# Volume per atom and density of crystals of space group Imm2

PBE+D3 calculations in CP2K 2026.2 supply the volume per atom and density for the 7 crystals of space group Imm2 of this table. No calculation is needed for the mean atomic mass, which the formula fixes.

| crystal | mean atomic mass (u) | volume per atom (Å³) | density (g/cm³) |
|---|---|---|---|
| MgSiO3 | 20.08 | 8.8 | 3.77 |
| GaIn2P3 | 65.38 | 24.1 | 4.50 |
| MgZn2Se3 | 65.33 | 23.8 | 4.55 |
| Ge2Sn | 87.99 | 27.9 | 5.24 |
| In2B3As5 | 63.67 | 18.9 | 5.59 |
| GeSn3C2 | 75.46 | 20.2 | 6.20 |
| ZnHg2Te3 | 141.56 | 33.2 | 7.07 |

At 33.2 Å³, the volume per atom of ZnHg2Te3 is the largest in the table. That of MgSiO3, at 8.8 Å³, is the smallest. Where the mean atomic mass is higher, the volume per atom is usually larger as well. GeSn3C2 has a higher mean atomic mass than GaIn2P3 (75.46 u against 65.38 u). Its volume per atom, at 20.2 Å³, is nevertheless smaller than the 24.1 Å³ of GaIn2P3.